### Calculated mean nearest-neighbour distance and density for crystals that contain antimony

The workflow computed mean nearest-neighbour distance and density for 15 crystals that contain antimony. It used PET-MAD-S 1.6 as the method and UPET as the program. The results are collected in the following table.

| crystal | structure | mean nearest-neighbour distance (Å) | density (g/cm³) |
|---|---|---|---|
| NaSbF6 | R-3 | 1.9469 | 3.640 |
| NaCu2SbS4 | I-42m | 2.3785 | 3.837 |
| Ga2InSb2N | I-4m2 | 2.4125 | 6.017 |
| Al4GaSbAs4 | R3m | 2.4743 | 4.136 |
| AlGaSbAs | Pm | 2.5320 | 4.696 |
| Ga4Sb3As | Amm2 | 2.5636 | 5.456 |
| Hf3Sb2S3 | P-62m | 2.6330 | 7.802 |
| In4Sb3P | Cm | 2.6942 | 5.480 |
| InAlSb2 | Ima2 | 2.7106 | 4.978 |
| Mg3SbAs | P2/m | 2.7325 | 3.783 |
| Cd3SbP | Pmm2 | 2.7371 | 6.047 |
| Li2PdSb | F-43m | 2.7451 | 6.310 |
| SrPtSb | P-6m2 | 2.9013 | 8.315 |
| GaSbTe2Se | Imm2 | 2.9221 | 6.414 |
| La2CuHgSb4 | P-4m2 | 3.0455 | 8.057 |

The density ranges from 3.640 g/cm³ for NaSbF6 to 8.315 g/cm³ for SrPtSb. In this table, a larger mean nearest-neighbour distance tends to go with a higher density. The tendency has exceptions. Compare Mg3SbAs with Ga2InSb2N. The mean nearest-neighbour distance is 2.7325 Å for Mg3SbAs and 2.4125 Å for Ga2InSb2N, so it is larger for Mg3SbAs. The density is 3.783 g/cm³ for Mg3SbAs and 6.017 g/cm³ for Ga2InSb2N, which is lower for Mg3SbAs. Of the crystals in the table, 4 contain arsenic. Their mean density is 4.518 g/cm³. For the rest the mean is 6.082 g/cm³.